# The density, formation energy, density of states near the Fermi level and volume per atom of crystals of space group P-3m1 from calculation

Below are the density, formation energy, density of states near the Fermi level and volume per atom of 14 crystals of space group P-3m1, all calculated with r2SCAN using the unnamed code.

```
crystal	density (g/cm³)	formation energy (eV/atom)	DOS within 0.2 eV of the Fermi level (states/eV per atom)	volume per atom (Å³)
ScBP2	3.2	-0.48	0.24	15.13
Al3NiCu2	5.9	-0.38	0.18	12.44
Ta4W5	18.2	-0.11	0.65	16.68
Ti3AsO2	5.8	-1.85	0.79	11.93
Ti2VC3	5.2	-0.90	0.33	9.68
AlNi2	7.1	-0.49	0.56	11.22
TiNbC2	6.0	-0.48	0.33	11.32
TiTaAlC	7.9	-0.73	0.26	14.07
Al3Co2	4.9	-0.37	0.76	13.35
Ge3C	5.4	0.55	0.09	17.53
Ti2Ni	5.8	-0.06	1.01	14.79
Cu2Sn3	7.6	0.17	0.38	21.08
Ru3Si2	8.6	-0.35	1.00	13.84
Cu3AuSn4	9.1	-0.03	0.31	19.61
```

The formation energy is highest for Ge3C (0.55 eV/atom) and lowest for Ti3AsO2 (−1.85 eV/atom). Where the volume per atom is larger, the formation energy is mostly higher too. ScBP2 does not follow this: its volume per atom is larger than that of Ru3Si2 (15.13 Å³ against 13.84 Å³), yet its formation energy is lower (−0.48 eV/atom against −0.35 eV/atom). Crystals that contain titanium (5 of them) average −0.80 eV/atom in formation energy, while the others average −0.17 eV/atom.